The data set covers 10 films that contain arsenic. Their mean nearest-neighbour distance and ionisation energy are computed values, from PBEsol calculations run in the unnamed code.

\begin{tabular}{lrrrr}
\hline
crystal & crystal structure & film & mean nearest-neighbour distance (Å) & ionisation energy (eV) \\
\hline
Al2InAsN2(11-20) & P3m1 & 7.0 Å & 1.9885 & 4.691 \\
Cd2As3I(001) & C2/c & 11.7 Å & 2.6018 & 4.864 \\
In5AsP3N(010) & Imm2 & 8.2 Å & 2.4180 & 4.917 \\
AlGaInAs3(10-10) & P6\_3mc & 7.1 Å & 2.4611 & 4.927 \\
Al2GaInSbAs3(010) & Cm & 8.3 Å & 2.4891 & 5.048 \\
AlIn2Sb2As(11-20) & P3m1 & 4.4 Å & 2.6086 & 5.088 \\
Al2In3As5(11-20) & R3m & 6.3 Å & 2.5337 & 5.115 \\
GaAlAs2(110) & I-42d & 14.0 Å & 2.4399 & 5.128 \\
GaAs(11-20) & wurtzite & 4.0 Å & 2.3905 & 5.504 \\
Zn2CuAs2O8(001) & P-1 & 18.8 Å & 1.7540 & 7.084 \\
\hline
\end{tabular}

At 2.6086 Å, the mean nearest-neighbour distance of AlIn2Sb2As(11-20) is the largest in the table, whereas that of Zn2CuAs2O8(001), at 1.7540 Å, is the smallest. There is no discernible trend connecting mean nearest-neighbour distance with ionisation energy in this set.